## Minimum direct gap and effective electron mass of crystals of space group Amm2

For 10 crystals of space group Amm2, the minimum direct gap and effective electron mass were calculated with LDA using VASP 6.6.1. The results are given in the table. The structures used in these calculations had previously been relaxed with PBEsol. The mean atomic mass in the table is determined by the composition alone and is not an output of the calculations.

| crystal | mean atomic mass (u) | minimum direct gap (eV) | electron mass (mₑ) |
|---|---|---|---|
| Ba2SrTi3O9 | 43.3 | 2.3 | 0.65 |
| ZrHfSi2O8 | 37.8 | 3.1 | 0.40 |
| La2YScO6 | 50.8 | 3.6 | 0.98 |
| BaSrZr2O6 | 50.3 | 3.4 | 0.51 |
| Zr2HfSiO8 | 43.1 | 3.5 | 0.80 |
| ZnCdGe4O10 | 39.3 | 1.3 | 0.21 |
| ZrHfGe2O8 | 45.2 | 1.1 | 0.26 |
| Zr2HfSnO8 | 50.6 | 3.0 | 0.54 |
| BaCaZr2O6 | 45.6 | 3.6 | 0.76 |
| BaZr2PbO6 | 62.3 | 3.7 | 0.61 |

The largest minimum direct gap in the table is found for BaZr2PbO6, with 3.7 eV. The smallest minimum direct gap is that of ZrHfGe2O8, with 1.1 eV. In general, the minimum direct gap is larger where the effective electron mass is larger. Compared with BaSrZr2O6, Ba2SrTi3O9 has a larger effective electron mass (0.65 mₑ against 0.51 mₑ) and nevertheless a smaller minimum direct gap (2.3 eV against 3.4 eV).